## Crystals that contain vanadium: calculated elastic constant C13, Young's modulus and elastic constant C12

Using UPET at the PET-OMat-S level, the elastic constant C13, Young's modulus and elastic constant C12 were computed for 13 crystals that contain vanadium, and the table below reports them. Unlike the other columns, the mean atomic mass comes from the formula of each crystal rather than from the calculations.

| crystal | C13 (GPa) | Young's modulus (GPa) | C12 (GPa) | mean atomic mass (u) |
|---|---|---|---|---|
| VSn3S8 (R-3m) | 19.49 | 58.0 | 21.0 | 55.30 |
| Y3VO6 (P-62m) | 63.02 | 76.8 | 95.7 | 41.37 |
| CaV2As2 (P-3m1) | 50.96 | 81.0 | 65.4 | 58.36 |
| VCu3 (P4/mmm) | 124.26 | 129.4 | 89.3 | 60.40 |
| VNi2RuSi8 (P4/mmm) | 122.08 | 169.0 | 67.1 | 41.17 |
| VCuGe2O6 (R3) | 99.80 | 188.7 | 148.3 | 35.57 |
| Nb3V3Ru2 (R3m) | 173.18 | 193.7 | 155.9 | 79.21 |
| VCr5Co4 (P4/mmm) | 136.02 | 216.6 | 118.6 | 54.67 |
| VWSi (I4mm) | 164.75 | 222.8 | 152.5 | 87.62 |
| Sr2ZrVO6 (P4/mmm) | 77.39 | 235.5 | 79.9 | 41.34 |
| TaV5Si2C4 (P-3m1) | 157.28 | 331.2 | 117.2 | 44.99 |
| HfTiVN3 (I4mm) | 108.61 | 344.7 | 206.1 | 53.22 |
| TiTaVC3 (P3m1) | 163.35 | 454.1 | 152.8 | 52.63 |

The highest elastic constant C12 in this set belongs to HfTiVN3 (206.1 GPa), and the lowest elastic constant C12 belongs to VSn3S8 (21.0 GPa). The two properties tend to move together: where the elastic constant C12 is higher, the elastic constant C13 is usually higher too. Not every pair fits the tendency. The elastic constant C12 of HfTiVN3 (206.1 GPa) is higher than that of TaV5Si2C4 (117.2 GPa), but the elastic constant C13 of HfTiVN3, 108.61 GPa, is lower than the 157.28 GPa found for TaV5Si2C4.